Below are the densities of states near the Fermi level of 10 crystals that contain tantalum. They were calculated, not measured. The method was AM05, and the program was VASP. The geometries come from a prior relaxation with PBE. The column of mean atomic mass was not calculated. It is derived from each formula.

\begin{tabular}{lrr}
\hline
crystal & mean atomic mass (u) & DOS within 0.2 eV of the Fermi level (states/eV per atom) \\
\hline
TaNb3P4 (Pm) & 73 & 0.696 \\
ScTaFe3Pt3 (P-4m2) & 122 & 0.665 \\
Ta2Nb3N5 (R-3m) & 71 & 0.462 \\
TaNb3C4 (Pmm2) & 63 & 0.455 \\
TaNb2N3 (P-3m1) & 68 & 0.451 \\
TaNb2CN2 (Immm) & 68 & 0.443 \\
TaNb2C3 (P-3m1) & 67 & 0.341 \\
KTi2TaO6 (P4mm) & 41 & 0.309 \\
TaNb3N4 (Pm) & 64 & 0.297 \\
TaSi4C5 (Imm2) & 35 & 0.196 \\
\hline
\end{tabular}

The mean atomic mass and the density of states near the Fermi level tend to rise together. This holds for most, though not necessarily all, entries. An exception appears with TaNb2CN2 and TaNb3C4. With 68 u, TaNb2CN2 has the higher mean atomic mass, while TaNb3C4 has 63 u. The density of states near the Fermi level of TaNb2CN2, 0.443 states/eV per atom, is lower than the 0.455 states/eV per atom of TaNb3C4. Sorted by density of states near the Fermi level, the table starts with TaSi4C5 at 0.196 states/eV per atom. It ends with TaNb3P4 at 0.696 states/eV per atom.